The table below lists the change in volume per atom and distance to the site's neighbours of 11 point defects in crystals that contain scandium, which I calculated with PET-OMat-S in UPET 0.3.1.

```
crystal    crystal structure                                                             defect  change in volume (%)  mean distance to neighbours (Å)
ScF3               ReO3 type                                         Zr-doped, cell of 32 atoms                   1.6                             2.05
ScAlN2                P4/mmm  Ga-doped, +2% biaxial strain in the (001) plane, cell of 32 atoms                  −1.0                             2.15
ScTaC2                  R-3m                                          W-doped, cell of 28 atoms                  −0.8                             2.20
ScGaN2                  R-3m                                                             25% Ca                   2.5                             2.32
Sc2O3                   R-3c                                                           6.25% Pb                   2.1                             2.35
Y3Sc4N7                 C2/m                                                            7.14% O                  −0.4                             2.39
ScN                   I4/mmm  Si-doped, −1% biaxial strain in the (001) plane, cell of 32 atoms                   2.3                             2.40
BaScCuSe3               Cmcm                                         As-doped, cell of 36 atoms                   0.2                             2.41
Y6ScGaN8                C2/m                                                            6.25% O                   0.8                             2.47
YScInN3                 Imm2  Hg-doped, −1% biaxial strain in the (100) plane, cell of 30 atoms                   0.5                             2.49
Sc2PCl3               P4/mmm                                          S-doped, cell of 24 atoms                  −0.4                             2.67
```

Here change in volume per atom and distance to the site's neighbours do not follow each other in any obvious way. At one end of the range in change in volume per atom stands ScGaN2 with 25% Ca with 2.5 %, at the other Ga-doped ScAlN2 with −1.0 %.